The table lists the Young's modulus and mean nearest-neighbour distance of 21 crystals that contain copper, calculated with SevenNet-0 in SevenNet.

<table>
<tr><th>crystal</th><th>structure</th><th>Young's modulus (GPa)</th><th>mean nearest-neighbour distance (Å)</th></tr>
<tr><td>ScIn2Cu3O6</td><td>C2/m</td><td>82.5</td><td>1.93</td></tr>
<tr><td>InCuO2</td><td>P6_3/mmc</td><td>78.7</td><td>1.94</td></tr>
<tr><td>Mg5Cu2O7</td><td>I4/mmm</td><td>164.0</td><td>2.10</td></tr>
<tr><td>Be4CdCu</td><td>F-43m</td><td>101.5</td><td>2.35</td></tr>
<tr><td>Rb3CuO2</td><td>R-3c</td><td>14.2</td><td>2.36</td></tr>
<tr><td>InCuSeS</td><td>Cc</td><td>45.3</td><td>2.40</td></tr>
<tr><td>AlCu4Si</td><td>P-6m2</td><td>32.6</td><td>2.43</td></tr>
<tr><td>Al5NiCu4</td><td>C2/m</td><td>82.4</td><td>2.44</td></tr>
<tr><td>Al3NiCu</td><td>P3m1</td><td>94.7</td><td>2.44</td></tr>
<tr><td>Cu2Ge</td><td>antifluorite</td><td>31.9</td><td>2.45</td></tr>
<tr><td>Al5Cu3AgAu</td><td>Cm</td><td>59.2</td><td>2.50</td></tr>
<tr><td>Co2CuRu</td><td>C2/m</td><td>97.7</td><td>2.52</td></tr>
<tr><td>Al3Cu5</td><td>P2/m</td><td>93.1</td><td>2.57</td></tr>
<tr><td>AlCuTe2</td><td>Pmn2_1</td><td>42.3</td><td>2.58</td></tr>
<tr><td>InNiCuSb</td><td>Pm</td><td>33.2</td><td>2.58</td></tr>
<tr><td>Cu3Ir</td><td>R-3m</td><td>122.1</td><td>2.60</td></tr>
<tr><td>Mn3Zn4Cu</td><td>Im-3m</td><td>51.3</td><td>2.61</td></tr>
<tr><td>In8Cu5Au3</td><td>P-3m1</td><td>40.9</td><td>2.67</td></tr>
<tr><td>InCuAgRh</td><td>Pmmm</td><td>83.0</td><td>2.78</td></tr>
<tr><td>Cu3Ag9Sn4</td><td>Pm</td><td>33.0</td><td>2.84</td></tr>
<tr><td>In2CuAg4Au</td><td>Pmm2</td><td>34.0</td><td>2.89</td></tr>
</table>

Young's modulus does not follow mean nearest-neighbour distance in any clear way across these crystals.